## Densities of crystals that contain tellurium

For 10 crystals that contain tellurium, the densities were calculated with MACE-MPA-0 using MACE, and the results are collected in the table below. No calculation was needed for the mean atomic mass, which is obtained from the formula.

| crystal | structure | mean atomic mass (u) | density (g/cm³) |
|---|---|---|---|
| Ca2TeSe | R3m | 71.68 | 2.927 |
| LaTeO | Cmce | 94.17 | 6.704 |
| Cd5TeSe4 | I-4m2 | 100.55 | 5.301 |
| Zn2Cd3Te5 | Imm2 | 110.60 | 5.431 |
| Nb3Te4 | P6_3/m | 112.73 | 7.093 |
| ZrTe2 | Pa-3 | 115.47 | 6.261 |
| Bi2Sb2Te3Se3 | Pm | 128.12 | 6.586 |
| HgSnTeSe | Pmm2 | 131.47 | 7.063 |
| GaBi2SbTe6 | Cm | 137.50 | 6.735 |
| W5Te8 | C2/m | 149.23 | 10.336 |

Crystals with a higher mean atomic mass tend to have a higher density as well, although the trend is not perfect. Compare Zn2Cd3Te5 with LaTeO: Zn2Cd3Te5 has the higher mean atomic mass (110.60 u against 94.17 u) but the lower density (5.431 g/cm³ against 6.704 g/cm³). The volume per atom of Zn2Cd3Te5 is 33.815 Å³, compared with 23.323 Å³ for LaTeO. Density is the mean atomic mass over the volume per atom, so the extra room taken by the atoms of Zn2Cd3Te5 outweighs their greater mass and makes it the less dense crystal. Another pair that breaks the pattern is Bi2Sb2Te3Se3 and Nb3Te4. Although Bi2Sb2Te3Se3 has the higher mean atomic mass, at 128.12 u compared with 112.73 u, its density of 6.586 g/cm³ is lower than that of Nb3Te4, which is 7.093 g/cm³. Density is the mean atomic mass divided by the volume per atom. For Bi2Sb2Te3Se3 the mean atomic mass is higher than for Nb3Te4, but the volume per atom is larger as well (32.303 Å³ against 26.393 Å³), and this is enough to make Bi2Sb2Te3Se3 the less dense of the two. The highest density here is that of W5Te8, 10.336 g/cm³, and the lowest is found for Ca2TeSe, 2.927 g/cm³.